MACE calculations with MACE-MPA-0 provided the Poisson's ratio, minimum optical phonon frequency, elastic constant C11 and longitudinal speed of sound of the 17 crystals that contain nitrogen in the table.

```
crystal    structure  Poisson's ratio  min. optical phonon at Γ (cm⁻¹)  C11 (GPa)  longitudinal speed of sound (km/s)
In3SbN2        I-4m2           0.4318                               45       86.8                               3.542
MnSnPN          P3m1           0.3577                               83       72.1                               3.841
Ta3NbN4         P3m1           0.4248                               48      264.9                               4.928
CdCN2           R-3m           0.3808                              153      102.0                               5.118
HfWN2          P-3m1           0.3123                               94      355.9                               5.211
Li5TiAs2N     P4/mmm           0.1956                             -284       69.2                               5.454
Si2PbN4        I-42d           0.3269                               80      206.7                               5.879
AlWN2           P3m1           0.3551                              147      345.8                               6.063
ZrHf3N4       P4/mmm           0.2995                               82      432.9                               6.070
ZrHf2TaN4       P3m1           0.2713                               87      504.0                               6.267
Zr4N3            R3m           0.3275                               74      329.8                               6.340
Nb6CN2         P-3m1           0.3554                               39      399.4                               6.557
TaNb4C2N3      P-6m2           0.3391                               65      540.3                               7.448
Zr2VN3         P-3m1           0.2937                              112      393.4                               7.500
Nb3CN2         P-6m2           0.3396                              123      528.9                               7.939
YAl3Ga2N6       P3m1           0.2582                               75      393.7                               8.171
Ti2N          rutile           0.2665                               99      303.8                               8.516
```

The highest and lowest values of the minimum optical phonon frequency are those of CdCN2 (153 cm⁻¹) and Li5TiAs2N (-284 cm⁻¹). Among the crystals listed, the minimum optical phonon frequency gives no clear indication of the longitudinal speed of sound. MnSnPN and ZrHf3N4 differ little in minimum optical phonon frequency, 83 cm⁻¹ compared with 82 cm⁻¹, but considerably in longitudinal speed of sound, 3.841 km/s compared with 6.070 km/s. By convention, the table reports imaginary phonon frequencies with a negative sign. Any such frequency means that the structure is unstable in the form considered. The calculations do not indicate which of these crystals can actually be made, and certain of them have been described only in theory.